Calculated lattice parameter c, Debye temperature and minimum direct gap for crystals with the wurtzite structure

All values of lattice parameter c, Debye temperature and minimum direct gap in this table come from PBE+D3(BJ) calculations performed with GPAW on 7 crystals with the wurtzite structure.

| crystal | c (Å) | elastic Debye temperature (K) | minimum direct gap (eV) |
|---|---|---|---|
| BN | 4.20 | 1913.3 | 8.3 |
| CuH | 4.50 | 382.8 | 1.5 |
| ZnSe | 6.56 | 264.9 | 1.4 |
| CdTe | 7.53 | 151.5 | 0.8 |
| CuCl | 6.29 | 175.4 | 0.6 |
| CdSe | 7.05 | 171.9 | 0.6 |
| CuBr | 6.58 | 163.9 | 0.5 |

Moving to entries with a larger lattice parameter c, one usually finds that the Debye temperature is lower. Compared with CuCl, ZnSe has a larger lattice parameter c (6.56 Å vs. 6.29 Å) and still a higher Debye temperature (264.9 K vs. 175.4 K), contrary to the trend.